The table lists ionisation energy, minimum direct gap and mean nearest-neighbour distance for 17 films with (11-20) faces. All values were calculated with LDA in CP2K 2026.2.

<table>
<tr><th>crystal</th><th>crystal structure</th><th>film</th><th>ionisation energy (eV)</th><th>minimum direct gap (eV)</th><th>mean nearest-neighbour distance (Å)</th></tr>
<tr><td>AgBr(11-20)</td><td>wurtzite</td><td>8.7 Å</td><td>6.5</td><td>1.547</td><td>2.5785</td></tr>
<tr><td>CdZnS2(11-20)</td><td>R3m</td><td>7.9 Å</td><td>6.2</td><td>2.002</td><td>2.3314</td></tr>
<tr><td>Zn2SeS(11-20)</td><td>R3m</td><td>5.8 Å</td><td>5.8</td><td>2.190</td><td>2.2835</td></tr>
<tr><td>Zn2TeSe(11-20)</td><td>P3m1</td><td>8.3 Å</td><td>5.6</td><td>1.990</td><td>2.4262</td></tr>
<tr><td>ZnHgSe2(11-20)</td><td>R3m</td><td>6.2 Å</td><td>5.6</td><td>1.197</td><td>2.4381</td></tr>
<tr><td>AlGaPN(11-20)</td><td>R3m</td><td>7.1 Å</td><td>5.5</td><td>0.990</td><td>1.9636</td></tr>
<tr><td>InAgSe2(11-20)</td><td>P3m1</td><td>6.4 Å</td><td>5.4</td><td>0.919</td><td>2.5378</td></tr>
<tr><td>Al2PN(11-20)</td><td>P3m1</td><td>7.0 Å</td><td>5.4</td><td>1.569</td><td>1.9456</td></tr>
<tr><td>In2AsP(11-20)</td><td>P3m1</td><td>8.4 Å</td><td>5.4</td><td>1.276</td><td>2.5271</td></tr>
<tr><td>AlGaB2N4(11-20)</td><td>P3m1</td><td>7.2 Å</td><td>5.3</td><td>2.175</td><td>1.5882</td></tr>
<tr><td>GaInSb2(11-20)</td><td>P3m1</td><td>4.5 Å</td><td>5.2</td><td>1.240</td><td>2.6227</td></tr>
<tr><td>AlGaSbAs(11-20)</td><td>P3m1</td><td>8.3 Å</td><td>5.1</td><td>1.416</td><td>2.4602</td></tr>
<tr><td>CdGeTe2(11-20)</td><td>–</td><td>8 Å, Cd at the surface</td><td>5.1</td><td>1.016</td><td>2.7528</td></tr>
<tr><td>HgGeSb2(11-20)</td><td>R3m</td><td>4.5 Å</td><td>5.0</td><td>0.555</td><td>2.5890</td></tr>
<tr><td>Ge2SnTe2Se(11-20)</td><td>P3m1</td><td>4.2 Å</td><td>4.8</td><td>0.771</td><td>2.6880</td></tr>
<tr><td>SnPbTeSe(11-20)</td><td>R3m</td><td>6.6 Å</td><td>4.6</td><td>0.543</td><td>2.7555</td></tr>
<tr><td>Y2O3(11-20)</td><td>P-3m1</td><td>5.5 Å</td><td>4.1</td><td>2.324</td><td>2.1542</td></tr>
</table>

The mean nearest-neighbour distance is largest for SnPbTeSe(11-20) (2.7555 Å) and smallest for AlGaB2N4(11-20) (1.5882 Å). Crystals with a larger mean nearest-neighbour distance mostly have a smaller minimum direct gap. Compare AgBr(11-20) with AlGaPN(11-20). The mean nearest-neighbour distance is 2.5785 Å for AgBr(11-20) and 1.9636 Å for AlGaPN(11-20), so it is larger for AgBr(11-20). The minimum direct gap is 1.547 eV for AgBr(11-20) and 0.990 eV for AlGaPN(11-20), which is larger for AgBr(11-20). The comparison of Zn2SeS(11-20) with Al2PN(11-20) gives another exception. Zn2SeS(11-20) reaches the larger mean nearest-neighbour distance of the two, with 2.2835 Å for Zn2SeS(11-20) and 1.9456 Å for Al2PN(11-20). For minimum direct gap, the value of Zn2SeS(11-20) is larger, with 2.190 eV for Zn2SeS(11-20) and 1.569 eV for Al2PN(11-20). For AgBr(11-20) the mean nearest-neighbour distance is 2.5785 Å, and for HgGeSb2(11-20) it is 2.5890 Å. These are close. The minimum direct gap is 1.547 eV and 0.555 eV, which is a clear difference.